The table below lists the formation energy, mean nearest-neighbour distance and density of states near the Fermi level of 7 crystals that contain oxygen. I calculated all values with PBE+D3(BJ) in CP2K 2026.2.

| crystal | formation energy (eV/atom) | mean nearest-neighbour distance (Å) | DOS within 0.2 eV of the Fermi level (states/eV per atom) |
|---|---|---|---|
| CuO2 (Cmcm) | -0.04 | 1.911 | 0.79 |
| AuO2 (Cmcm) | 0.25 | 1.993 | 0.78 |
| AgO2 (Cmcm) | 0.43 | 2.070 | 0.74 |
| CdSnO2 (Amm2) | -1.00 | 2.201 | 0.05 |
| CdAg2GeO4 (P-3m1) | -0.62 | 2.209 | 0.35 |
| HgBiO2 (P2_1/m) | -0.74 | 2.225 | 0.10 |
| Bi4Te3O3 (C2) | -0.50 | 2.481 | 0.12 |

The mean nearest-neighbour distance ranges from 1.911 Å for CuO2 up to 2.481 Å for Bi4Te3O3. In most cases, the crystals whose density of states near the Fermi level is higher are those whose mean nearest-neighbour distance is smaller. Not every pair fits. The mean nearest-neighbour distance of Bi4Te3O3 is larger than that of CdSnO2 (2.481 Å against 2.201 Å), although the density of states near the Fermi level of Bi4Te3O3 is higher (0.12 states/eV per atom against 0.05 states/eV per atom). Moving one element down its group gives CuO2 1.911 Å, AgO2 2.070 Å, AuO2 1.993 Å. The mean nearest-neighbour distance follows no steady trend here.